## Calculated electron affinity and surface energy for films with (001) faces

This section reports calculated electron affinity and surface energy for 7 films with (001) faces. All values come from LDA calculations carried out in GPAW.

| crystal | crystal structure | film | electron affinity (eV) | surface energy (J/m²) |
|---|---|---|---|---|
| SiO2(001) | P4_12_12 | 5.1 Å | 4.504 | 2.3 |
| MgSiO3(001) | Pnma | 9.5 Å | 3.398 | 1.8 |
| TiO2(001) | I4_1/amd | 11.8 Å | 5.085 | 1.4 |
| YN(001) | rock salt | 9.6 Å | 3.331 | 1.2 |
| Ta2O5(001) | C2/m | 3.4 Å | 4.680 | 1.1 |
| CuAgF4(001) | P2_1/c | 5.3 Å | 6.855 | 0.3 |
| Na4Br2O(001) | I4/mmm | 21.8 Å | 2.366 | 0.2 |

In this table the surface energy and the electron affinity vary without any obvious connection to one another. In terms of electron affinity, CuAgF4(001) (6.855 eV) and Na4Br2O(001) (2.366 eV) mark the two ends of the range.